### Calculated net spin moments per atom for crystals that contain cobalt

We calculate the net spin moments per atom of 19 crystals that contain cobalt with PBE, using GPAW 26.7.0, and collect the results below. Before these runs, LDA relaxes each crystal structure. The mean atomic mass column reflects the formula of each crystal, not a computed value.

| crystal | net moment per atom (μB) | mean atomic mass (u) |
|---|---|---|
| Fe7Co (Im-3m) | 2.11 | 56.2 |
| Fe5Co3Ni2 (P4/mmm) | 1.97 | 57.3 |
| Fe5Co3Pt2 (P4/mmm) | 1.91 | 84.6 |
| Mn2Co4GeSb (R-3m) | 1.37 | 67.5 |
| FeCoRuSi (F-43m) | 1.13 | 61.0 |
| MnCoAs (P4/nmm) | 0.98 | 62.9 |
| Co2NiCu (Cm) | 0.93 | 60.0 |
| MnFeCo6 (P4/mmm) | 0.69 | 58.0 |
| AlCo2Mo (Heusler) | 0.69 | 60.2 |
| FeCoPb2O6 (Fm-3m) | 0.48 | 62.5 |
| Co2IBr3 (P-6m2) | 0.47 | 80.7 |
| CoGeBi2O6 (R3) | 0.30 | 64.6 |
| Zn3Be3FeCo (P-4m2) | 0.26 | 42.2 |
| MnZn3Be3Co (P-4m2) | 0.25 | 42.1 |
| MnZn6Be6FeCo2 (I-42m) | 0.24 | 42.2 |
| VAlFeCo (F-43m) | 0.23 | 48.2 |
| Al7CoCu4Ir4 (Cmm2) | 0.15 | 79.4 |
| InCoCuAu (F-43m) | 0.15 | 108.6 |
| CoWAs (P4/nmm) | 0.07 | 105.9 |

We see no clear trend linking the mean atomic mass to the net spin moment per atom in these data.